# Computed electron affinity, band gap and ionisation energy of films that contain selenium

Calculations with LDA in Quantum ESPRESSO 7.5 supplied the electron affinity, band gap and ionisation energy of the 8 films that contain selenium shown in the table. All structures had been relaxed with PBE prior to the calculations reported here.

| crystal | crystal structure | film | electron affinity (eV) | band gap (eV) | ionisation energy (eV) |
|---|---|---|---|---|---|
| Si4SeO7(010) | – | 9 Å, Se at the surface | 5.335 | 0.58 | 5.9 |
| Pb2SeS(11-20) | R-3m | 8.6 Å | 3.805 | 1.17 | 5.0 |
| Li4SeS(11-20) | R-3m | 4.2 Å | 2.250 | 3.14 | 5.4 |
| Cd2SeS(11-20) | – | 8 Å, Se at the surface | 4.569 | 1.60 | 6.2 |
| PbSe(110) | rock salt | 4.4 Å | 3.595 | 1.46 | 5.1 |
| CdSe(110) | – | 9 Å, Se at the surface | 4.760 | 1.17 | 5.9 |
| Pb2TeSe(11-20) | R-3m | 9.0 Å | 4.104 | 0.96 | 5.1 |
| Hg2SeS(11-20) | P3m1 | 8.7 Å | 5.087 | 0.76 | 5.8 |

Of all entries, the largest band gap belongs to Li4SeS(11-20) (3.14 eV) and the smallest band gap to Si4SeO7(010) (0.58 eV). On the whole, the band gap falls as the electron affinity rises, though the trend admits exceptions. Cd2SeS(11-20) has a larger electron affinity than Pb2SeS(11-20) (4.569 eV against 3.805 eV), yet its band gap is larger, at 1.60 eV against 1.17 eV.